**Crystals of space group P-42m that contain sulfur: formation energy and lattice parameter a**

The table lists formation energy and lattice parameter a for 9 crystals of space group P-42m that contain sulfur, calculated with PBE in VASP 6.6.1.

| crystal | formation energy (eV/atom) | a (Å) |
|---|---|---|
| Cu2AuAsS4 | -0.0736 | 5.4992 |
| InTl2SbS4 | -0.2317 | 7.8382 |
| Zn2CdHgS4 | -0.5731 | 5.6617 |
| MgCd3Se2S2 | -0.7981 | 6.0111 |
| MgZn2CdSe2S2 | -0.8479 | 5.7472 |
| Li3PSe2S2 | -0.8509 | 5.7678 |
| Li6WSnS8 | -0.8762 | 6.0998 |
| MgZn2CdS4 | -0.9005 | 5.6016 |
| Li6WGeS8 | -0.9051 | 6.0634 |

No clear link between formation energy and lattice parameter a appears here.